Calculated values (PBEsol, VASP) of the gap between filled and empty levels, maximum shift of a host atom and maximum atomic spin moment for 7 point defects in crystals that contain tellurium follow.

| crystal | crystal structure | defect | gap between filled and empty levels (eV) | max. shift of a host atom (Å) | max. spin moment of an atom (μB) |
|---|---|---|---|---|---|
| MnCd4Te5 | I-4 | Te vacancy (next to 4 Cd), cell of 29 atoms | 0.778 | 0.853 | 4.18 |
| V2NiTe2O10 | P-1 | O vacancy (next to 1 Ni and 2 Te), cell of 29 atoms | 0.145 | 0.313 | 1.46 |
| SnPbTe2 | R-3m | Sn-on-Te antisite, cell of 28 atoms | 0.000 | 0.157 | 0.01 |
| Cs2TeCl6 | Fm-3m | Te-on-Cl antisite, cell of 36 atoms | 0.000 | 0.201 | 0.41 |
| Sn2TeSe | R-3m | Se vacancy, cell of 27 atoms | 0.000 | 0.258 | 0.00 |
| Li2ZrTeO6 | R3 | Zr-on-Te antisite, cell of 40 atoms | 0.000 | 0.185 | 0.28 |
| HgZnTe2 | R3m | Zn vacancy, +2.4% biaxial strain in the (0001) plane, cell of 27 atoms | 0.000 | 0.401 | 0.00 |

As a rule, a larger gap between filled and empty levels goes with a larger maximum shift of a host atom, though not in every case. The O vacancy in V2NiTe2O10 goes against this: its gap between filled and empty levels is larger than that of the Zn vacancy in HgZnTe2 (0.145 eV against 0.000 eV), yet its maximum shift of a host atom is smaller (0.313 Å against 0.401 Å). Of all entries, the Te vacancy in MnCd4Te5 has the largest maximum shift of a host atom, at 0.853 Å, and the Sn-on-Te antisite in SnPbTe2 the smallest, at 0.157 Å.